Calculated values of effective electron mass and band gap are given for 8 crystals that contain mercury. The calculations used LAK in VASP. The crystal structures had been relaxed beforehand with PBE. Unlike the other columns, the mean atomic mass comes from the formula alone. Not all of these crystals need be makeable, as calculations of this kind do not show that, and some exist only on paper.

| crystal | electron mass (mₑ) | mean atomic mass (u) | band gap (eV) |
|---|---|---|---|
| HgPbTeSe (R3m) | 0.07 | 154 | 0.378 |
| HgPb3Se4 (R-3m) | 0.24 | 142 | 0.741 |
| MgHgTeSe (R3m) | 0.08 | 108 | 0.641 |
| Be2CdHgTe4 (P3m1) | 0.13 | 105 | 1.202 |
| KHgBr3 (R3c) | 0.33 | 96 | 0.805 |
| Cd5Hg3SeS7 (R3m) | 0.10 | 92 | 0.344 |
| Be2CdHgSe4 (P3m1) | 0.15 | 81 | 1.277 |
| CdHgSb2S4Cl2 (Pmn2_1) | 0.43 | 76 | 1.909 |

Where the effective electron mass is larger, the band gap is mostly larger too. Compare HgPb3Se4 with Be2CdHgTe4: the effective electron mass is 0.24 mₑ against 0.13 mₑ, so larger for HgPb3Se4, while the band gap of HgPb3Se4 is smaller, 0.741 eV against 1.202 eV. Similarly, KHgBr3 has a larger effective electron mass than Be2CdHgSe4, at 0.33 mₑ compared with 0.15 mₑ, while its band gap is smaller, at 0.805 eV compared with 1.277 eV. The effective electron mass of CdHgSb2S4Cl2 is the largest in the table, at 0.43 mₑ, and that of HgPbTeSe the smallest, at 0.07 mₑ.